Table of longitudinal speed of sound, density and elastic constant C44: crystals of the CsCl type

For 9 crystals of the CsCl type, the longitudinal speed of sound, density and elastic constant C44 below were computed with CHGNet 0.3.0 using the chgnet package. The mean atomic mass follows directly from the formula.

```
crystal  mean atomic mass (u)  longitudinal speed of sound (km/s)  density (g/cm³)  C44 (GPa)
YHg                    144.75                               2.775             9.25         12
LaZn                   102.14                               2.909             6.40         14
YAu                    142.94                               2.939            10.07          6
ScAg                    76.41                               3.375             6.21         12
AlIr                   109.60                               4.776            13.26         72
VRu                     76.01                               4.806             9.23         18
AlRh                    64.95                               5.095             7.95         57
ScRu                    73.01                               5.279             7.32         19
AlCo                    42.96                               6.311             6.14         68
```

In most pairs of crystals, the one with the higher longitudinal speed of sound also has the higher elastic constant C44. Compare ScRu and AlIr: the longitudinal speed of sound is 5.279 km/s against 4.776 km/s, so higher for ScRu, but the elastic constant C44 of ScRu, 19 GPa, is lower than the 72 GPa of AlIr. Similar in longitudinal speed of sound, at 4.776 km/s and 4.806 km/s, AlIr and VRu differ clearly in elastic constant C44, at 72 GPa and 18 GPa.